We consider 18 films that contain zinc. Their ionisation energy and minimum direct gap, given in the table, are results of PBE0@PBE calculations carried out in GPAW. The structures on which these results rest had been relaxed with PBE beforehand.

```
crystal           crystal structure    film  ionisation energy (eV)  minimum direct gap (eV)
LiZnP(110)             half-Heusler  10.2 Å                     5.0                    2.791
ZnCdTe2(11-20)                  R3m   9.0 Å                     6.1                    2.932
MgZnTe2(11-20)                 P3m1  13.4 Å                     6.4                    3.341
ZnCd2Te2S(010)                   Cm   6.6 Å                     6.4                    3.128
MgZnCdTe3(11-20)               P3m1   4.5 Å                     6.5                    3.763
Zn3TeSeS(11-20)                P3m1   8.2 Å                     6.5                    3.332
Zn2TeSe(11-20)                  R3m   4.2 Å                     6.6                    3.945
Zn2CdSe3(010)                  Imm2  18.7 Å                     6.7                    2.693
ZnCdSe2(11-20)                 P3m1   8.4 Å                     6.9                    3.237
ZnSiN2(11-20)                   R3m   7.7 Å                     6.9                    3.211
MgZnSe2(11-20)                 P3m1   6.2 Å                     7.0                    4.102
ZnCdSeS(11-20)                 P3m1   6.2 Å                     7.1                    3.679
MgZnSeS(11-20)                 P3m1  10.1 Å                     7.1                    4.147
ZnS(10-10)                 wurtzite  13.3 Å                     7.2                    4.045
CdZnS2(11-20)                   R3m   4.0 Å                     7.2                    4.145
Li3Zn2SbO6(010)                C2/m  13.7 Å                     7.5                    4.799
MgZnO2(100)                  Pmn2_1   9.9 Å                     7.6                    4.576
MgZnF4(100)                    Cmmm  16.8 Å                    11.2                    7.489
```

- Of the crystals in the table, MgZnF4(100) has the highest ionisation energy, at 11.2 eV, and LiZnP(110) the lowest, at 5.0 eV.
- A higher ionisation energy is generally accompanied by a larger minimum direct gap in this table.
- Consider, as a counterexample, Zn2CdSe3(010) and MgZnTe2(11-20). The ionisation energy is 6.7 eV for Zn2CdSe3(010) and 6.4 eV for MgZnTe2(11-20), whereas the minimum direct gap is 2.693 eV and 3.341 eV, so the minimum direct gap of Zn2CdSe3(010) is smaller despite its higher ionisation energy.